Table of crystals that contain oxygen: volume per atom and band gap

This table covers 13 crystals that contain oxygen. For each, the volume per atom and band gap were computed with PBEsol. VASP was used. Measured band gaps are usually larger than those calculated with PBEsol. Calculations of this kind do not show whether all of these crystals can be made. Some of them exist only on paper.

```
crystal      structure  volume per atom (Å³)  band gap (eV)
Mg3Zn2CdO6        P31m                 12.52            1.3
Ba3ZrSn2O9        Cmmm                 14.23            2.3
YVO3              Pnma                 10.93            0.0
LiBTeO            Pmm2                 14.39            0.0
AlCuSnO4          Imma                 11.10            0.0
TiNbW2O8          P2/m                 11.05            0.0
Cu2SiPbO6           R3                 10.32            0.0
W3S7O2            Cmmm                 24.48            0.0
Sr2TiSnO6       P4/mcc                 12.53            2.7
Na5H7Se4O18        P-1                 11.90            3.3
Ga3In3WO12          R3                 11.35            2.1
YTi2AgO6        Pmn2_1                 11.07            1.4
KScPb2O6          Amm2                 15.26            0.0
```

Between volume per atom and band gap, no clear connection appears in this table. At the top of the range in volume per atom stands W3S7O2, with 24.48 Å³. At the bottom stands Cu2SiPbO6, with 10.32 Å³.